Comparing gap between filled and empty levels, defect formation energy and maximum shift of a host atom across sulfur interstitials

For 6 sulfur interstitials, we worked out the gap between filled and empty levels, defect formation energy and maximum shift of a host atom. The method was r2SCAN, and the program was the unnamed code. The table shows the values.

| crystal | crystal structure | defect | gap between filled and empty levels (eV) | defect formation energy (eV) | max. shift of a host atom (Å) |
|---|---|---|---|---|---|
| Ga3In2P3S3 | Pmm2 | S interstitial, cell of 34 atoms | 1.675 | 0.77 | 1.346 |
| Y2CS | R-3m | S interstitial, cell of 29 atoms | 0.486 | 1.30 | 1.154 |
| Zn3TeSeS | P3m1 | S interstitial, cell of 37 atoms | 0.791 | 1.37 | 0.932 |
| Cd5SeS4 | R3m | S interstitial, cell of 31 atoms | 0.896 | 1.48 | 1.432 |
| Cd4SeS3 | P3m1 | S interstitial, cell of 33 atoms | 0.893 | 1.52 | 1.172 |
| CrCuS2 | R3m | S interstitial, cell of 29 atoms | 0.584 | 1.90 | 0.621 |

Crystals with a larger gap between filled and empty levels mostly have a larger maximum shift of a host atom as well. This is a trend, not a strict rule. The S interstitial in Ga3In2P3S3 and the S interstitial in Cd5SeS4 go against this trend. The gap between filled and empty levels of the S interstitial in Ga3In2P3S3 is larger (1.675 eV against 0.896 eV). But its maximum shift of a host atom is smaller (1.346 Å against 1.432 Å). In the table, the maximum shift of a host atom ranges from 0.621 Å for the S interstitial in CrCuS2 to 1.432 Å for the S interstitial in Cd5SeS4. So the S interstitial in Cd5SeS4 has the largest maximum shift of a host atom and the S interstitial in CrCuS2 the smallest maximum shift of a host atom. The defects are neutral. Their energies are for atoms exchanged with the pure elements.